## Films that contain germanium: work function and density of states near the Fermi level

For 10 films that contain germanium I calculated work function and density of states near the Fermi level with PW91. The runs were done in SIESTA, and the results are in the table. The structures had been relaxed with PBE beforehand.

| crystal | crystal structure | film | work function (eV) | DOS within 0.2 eV of the Fermi level (states/eV per atom) |
|---|---|---|---|---|
| SiGe4C3(11-20) | P3m1 | 8.4 Å | 4.5 | 0.28 |
| Si2GeC(11-20) | R3m | 5.3 Å | 4.9 | 0.49 |
| Si2Ge3C3(11-20) | P3m1 | 8.2 Å | 4.6 | 0.25 |
| Zr2SiGe(010) | P2_1/m | 3.9 Å | 3.6 | 0.70 |
| GePb2(100) | I-4m2 | 4.7 Å | 3.7 | 0.67 |
| TiSiGe(001) | C2/c | 10.9 Å | 3.8 | 0.69 |
| Ni2SiGe(010) | P2_1/m | 5.1 Å | 4.3 | 0.54 |
| ZrPtGe2(100) | Pmn2_1 | 8.2 Å | 4.0 | 0.52 |
| WSiGe(010) | Cmcm | 4.0 Å | 4.3 | 0.40 |
| W3Si4Ge2(010) | C2/m | 9.2 Å | 4.3 | 0.56 |

Of all entries, Zr2SiGe(010) has the highest density of states near the Fermi level, at 0.70 states/eV per atom. Si2Ge3C3(11-20) has the lowest, at 0.25 states/eV per atom. Work function and density of states near the Fermi level run against each other here: a larger work function mostly comes with a lower density of states near the Fermi level.

Si2GeC(11-20) goes against this: its work function is larger than that of SiGe4C3(11-20) (4.9 eV against 4.5 eV), yet its density of states near the Fermi level is higher (0.49 states/eV per atom against 0.28 states/eV per atom). Splitting the table, the 3 crystals that contain carbon average 0.34 states/eV per atom in density of states near the Fermi level, against 0.58 states/eV per atom for all others.